Each row holds one of 11 crystals of space group Fdd2. The columns give band gap and volume per atom. The values come from calculations with PBE in GPAW.

| crystal | band gap (eV) | volume per atom (Å³) |
|---|---|---|
| Al2O3 | 4.250 | 8.7 |
| PtF4 | 1.269 | 13.7 |
| TiSiGe | 0.000 | 15.2 |
| TaSiGe | 0.000 | 15.7 |
| TiAlAs | 0.000 | 16.0 |
| ZrSiGe | 0.000 | 17.4 |
| Bi2O3 | 2.169 | 18.7 |
| NaBiS2 | 1.211 | 24.5 |
| RbKPd3Te4 | 0.443 | 32.0 |
| GeSe2 | 1.461 | 33.8 |
| Ba6SiGeI4 | 0.242 | 45.3 |

The 4 crystals that contain silicon have a mean band gap of 0.060 eV. For the others the mean is 1.543 eV. In this table the band gap and the volume per atom show no clear relation.